The table lists the band gap, ionisation energy and electron affinity of 12 films that contain nitrogen, calculated with PBEsol in the unnamed plane-wave code.

| crystal | crystal structure | film | band gap (eV) | ionisation energy (eV) | electron affinity (eV) |
|---|---|---|---|---|---|
| HC2N3(110) | Cmc2_1 | 7.7 Å | 3.02 | 6.6 | 3.587 |
| NaPN2(110) | I-42d | 7.0 Å | 2.90 | 5.2 | 2.313 |
| Ga2PN(11-20) | P3m1 | 3.5 Å | 2.28 | 5.5 | 3.262 |
| MgGeN2(100) | Pna2_1 | 5.5 Å | 1.55 | 5.0 | 3.429 |
| Hf2CN4(11-20) | P-3m1 | 5.3 Å | 1.54 | 4.9 | 3.314 |
| Al2In2P3N(11-20) | P3m1 | 5.8 Å | 1.08 | 5.4 | 4.341 |
| Si3As3N(0001) | P6_3/m | 5.7 Å | 1.00 | 5.4 | 4.359 |
| GaInN2(010) | Cm | 6.7 Å | 0.91 | 5.6 | 4.643 |
| GaAgBrN(11-20) | R3m | 8.3 Å | 0.77 | 6.2 | 5.460 |
| Sr2NF(001) | Fd-3m | 5.3 Å | 0.69 | 2.3 | 1.632 |
| Sc5AlN6(100) | C2/m | 6.6 Å | 0.36 | 3.3 | 2.936 |
| Mg3N2(11-20) | R-3c | 5.4 Å | 0.25 | 2.9 | 2.702 |

In most pairs of crystals, the one whose ionisation energy is higher also has the larger electron affinity. Take HC2N3(110) and Si3As3N(0001). The ionisation energy of HC2N3(110) is higher, 6.6 eV against 5.4 eV, but its electron affinity, 3.587 eV, is smaller than that of Si3As3N(0001), 4.359 eV. Likewise, NaPN2(110) and Hf2CN4(11-20) do not follow the pattern. With 5.2 eV, NaPN2(110) has the higher ionisation energy of the two, compared with 4.9 eV for Hf2CN4(11-20), yet the electron affinity of NaPN2(110) (2.313 eV) is smaller than that of Hf2CN4(11-20) (3.314 eV). The 3 crystals that contain gallium have a mean electron affinity of 4.455 eV. For the others, the mean is 3.179 eV. Among the crystals listed, GaAgBrN(11-20) has the largest electron affinity, at 5.460 eV, and Sr2NF(001) the smallest electron affinity, at 1.632 eV.